Comparing crystals of three elements by effective electron mass and minimum direct gap

Each of the 8 crystals of three elements in this table comes with its effective electron mass and minimum direct gap, as calculated with PBE in ABINIT 10.8.3.

```
crystal	structure	electron mass (mₑ)	minimum direct gap (eV)
MgPbO3	R3c	0.278	0.9
ScInN2	R3m	0.201	1.3
K5AuSb2	R-3m	0.194	1.0
Hf2GeO6	C2	0.631	4.5
Tl2SnCl6	Fm-3m	0.552	2.4
NaPF6	Fm-3m	0.670	7.1
MgGeO3	R-3	0.332	3.8
Li6BrF5	P2/m	0.724	3.2
```

- No crystal in the table exceeds the minimum direct gap of NaPF6, at 7.1 eV, and none falls below that of MgPbO3, at 0.9 eV.
- Crystals with a larger effective electron mass tend to have a larger minimum direct gap as well, though not in every case.
- Compare Li6BrF5 with Hf2GeO6. Li6BrF5 has a larger effective electron mass, 0.724 mₑ against 0.631 mₑ, and still its minimum direct gap, at 3.2 eV, is smaller than that of Hf2GeO6, at 4.5 eV.